Crystals of space group Pm-3m that contain carbon: lattice parameter a and Debye temperature from calculations

Let's start with the table. It holds the lattice parameter a and Debye temperature of 11 crystals of space group Pm-3m that contain carbon, all computed with PBEsol in the unnamed plane-wave code.

| crystal | a (Å) | elastic Debye temperature (K) |
|---|---|---|
| HfTa3CN3 | 4.421 | 510 |
| HfNb3CN3 | 4.428 | 624 |
| NbV3C4 | 4.221 | 916 |
| Ta3WC4 | 4.415 | 598 |
| ZrTa3C4 | 4.490 | 624 |
| Ta3VC4 | 4.381 | 626 |
| Hf3TaC4 | 4.558 | 573 |
| TaV3C4 | 4.222 | 814 |
| Zr3TaC4 | 4.603 | 676 |
| Ti3TaC4 | 4.335 | 799 |
| HfV3C4 | 4.259 | 773 |

The lattice parameter a spans from 4.221 Å for NbV3C4 up to 4.603 Å for Zr3TaC4. In general, a larger lattice parameter a comes with a lower Debye temperature in this table, with some exceptions. One pair that breaks the pattern is Zr3TaC4 and HfTa3CN3. The lattice parameter a of Zr3TaC4 is 4.603 Å and that of HfTa3CN3 is 4.421 Å, yet the Debye temperature of Zr3TaC4, 676 K, is higher than the 510 K of HfTa3CN3. For the 4 crystals that contain vanadium, the lattice parameter a averages 4.271 Å, compared with 4.464 Å for the remaining ones. If you replace one element by the one below it in the same group, you might expect a steady trend in lattice parameter a, but Ti3TaC4 4.335 Å, Zr3TaC4 4.603 Å, Hf3TaC4 4.558 Å shows none.